Below are 19 films with (11-20) faces with their surface energy and density of states near the Fermi level, all computed at the r2SCAN level using VASP.

| crystal | crystal structure | film | surface energy (J/m²) | DOS within 0.2 eV of the Fermi level (states/eV per atom) |
|---|---|---|---|---|
| TaN(11-20) | WC type | 10.2 Å | 3.450 | 0.407 |
| TaMoC2(11-20) | P-6m2 | 5.9 Å | 3.112 | 0.669 |
| Zr3NbC2N2(11-20) | R-3m | 6.4 Å | 3.084 | 0.450 |
| V6Mo(11-20) | R-3 | 11.1 Å | 3.077 | 1.431 |
| ZrBeB(11-20) | P-6m2 | 8.5 Å | 2.995 | 0.435 |
| NiRu(11-20) | R-3m | 6.5 Å | 2.724 | 1.638 |
| ZrHfNbN3(11-20) | P3m1 | 7.9 Å | 2.654 | 0.457 |
| CuIr(11-20) | R-3m | 4.0 Å | 2.476 | 0.960 |
| MoB2(11-20) | P6/mmm | 13.6 Å | 2.200 | 0.499 |
| YB2(11-20) | P6/mmm | 6.5 Å | 2.010 | 0.439 |
| TaSiC2(11-20) | R3m | 9.6 Å | 1.932 | 0.227 |
| ThLuAl6(11-20) | P-6m2 | 9.4 Å | 1.400 | 0.485 |
| Sc4GaPt3(11-20) | R-3m | 11.6 Å | 1.228 | 0.559 |
| Sc3S2(11-20) | R-3m | 5.3 Å | 1.215 | 0.973 |
| Ag(11-20) | R-3m | 7.1 Å | 1.053 | 0.251 |
| ThPb(11-20) | R-3m | 7.0 Å | 0.944 | 0.946 |
| Cd2SeS(11-20) | R-3m | 5.9 Å | 0.792 | 0.268 |
| Ag2F(11-20) | CdI2 type | 7.4 Å | 0.789 | 0.135 |
| AgSnBi(11-20) | R-3m | 4.5 Å | 0.490 | 0.509 |

Of all entries, TaN(11-20) has the highest surface energy, at 3.450 J/m², and AgSnBi(11-20) the lowest, at 0.490 J/m². Comparing surface energy with density of states near the Fermi level across the table reveals no clear pattern.

Averaged over the 3 entries that contain silver, the surface energy is 0.777 J/m². For the rest it is 2.206 J/m². TaMoC2(11-20) and V6Mo(11-20) have nearly the same surface energy (3.112 J/m² and 3.077 J/m²) but clearly different densities of states near the Fermi level (0.669 states/eV per atom and 1.431 states/eV per atom).